For each of 14 crystals of space group Pmm2, the table gives density and Young's modulus. These are PBEsol results obtained with the unnamed plane-wave code.

| crystal | density (g/cm³) | Young's modulus (GPa) |
|---|---|---|
| In2CuAg | 8.93 | 43.42 |
| SiSn | 4.56 | 77.28 |
| Zn3CdO4 | 6.09 | 88.80 |
| Al5InAs6 | 4.10 | 94.53 |
| Al2CuAg | 6.34 | 108.80 |
| YZrHf2 | 9.45 | 125.97 |
| Ti2TaMoSi4 | 6.83 | 146.34 |
| Ti2WMoSi4 | 7.07 | 237.61 |
| WMoSiN | 10.61 | 265.77 |
| NbV5CoRh | 7.97 | 275.64 |
| HfTi2TaN4 | 10.47 | 409.89 |
| TiNbN2 | 6.94 | 464.69 |
| TiTa2NbN4 | 11.18 | 536.81 |
| TaWCN | 15.49 | 662.02 |

Density: maximum 15.49 g/cm³ (TaWCN), minimum 4.10 g/cm³ (Al5InAs6). The table shows a tendency toward a higher Young's modulus in crystals with a higher density. The tendency does not hold for In2CuAg and Al2CuAg. Although the density of In2CuAg (8.93 g/cm³) is higher than that of Al2CuAg (6.34 g/cm³), its Young's modulus (43.42 GPa) is lower than that of Al2CuAg (108.80 GPa). The same departure occurs for YZrHf2 relative to TiNbN2: with density at 9.45 g/cm³ against 6.94 g/cm³, the Young's modulus of YZrHf2 is lower, at 125.97 GPa against 464.69 GPa. Of the crystals listed, 5 contain nitrogen. Their mean density is 10.94 g/cm³, against 6.82 g/cm³ for the others.